**Calculated band gap and elastic constant C11 of crystals of space group P4/nmm**

The following table gives calculated band gap and elastic constant C11 for 8 crystals of space group P4/nmm. The calculations used PBE as implemented in GPAW. The mean atomic mass is determined by the formula and is independent of the calculations.

```
crystal   band gap (eV)  C11 (GPa)  mean atomic mass (u)
CsLiBrCl          4.140       23.1                  63.8
NaLiTe            2.258       49.9                  52.5
NaAgTe            0.414       56.4                  86.2
BaZnAsF           0.268       99.4                  74.2
LiScCoH5          0.212      109.1                  14.5
MnWAs             0.000      210.7                 104.6
WSiAs             0.000      228.3                  95.6
ZrSiS             0.000      252.1                  50.5
```

As the band gap increases, the elastic constant C11 tends to decrease. The elastic constant C11 ranges from 23.1 GPa for CsLiBrCl to 252.1 GPa for ZrSiS. The 3 crystals that contain lithium have a mean elastic constant C11 of 60.7 GPa. For the others, the mean is 169.4 GPa.